We report the work function and density of states near the Fermi level of 7 films with (110) faces. Every value results from a calculation with rev-vdW-DF2 in CP2K. All calculations use structures that we first relax with r2SCAN.

```
crystal	crystal structure	film	work function (eV)	DOS within 0.2 eV of the Fermi level (states/eV per atom)
V8Au(110)	I4/mmm	12.5 Å	4.736	1.38
Ta5RuW4(110)	P4/mmm	4.5 Å	4.881	1.32
Zr2AsN(110)	P4/mmm	5.0 Å	4.038	0.51
Ta2CN(110)	Cmc2_1	8.2 Å	3.309	0.43
Al2CuIr(110)	Cmme	8.6 Å	5.035	0.38
TaC(110)	zinc blende	8.5 Å	4.403	0.31
HfTiNbC3(110)	I4mm	8.9 Å	4.246	0.24
```

In this set, the density of states near the Fermi level does not follow the work function in any evident way. Averaged over the 3 crystals that contain carbon, the work function is 3.986 eV. The other crystals give a mean of 4.673 eV. The work function ranges from 3.309 eV for Ta2CN(110) to 5.035 eV for Al2CuIr(110).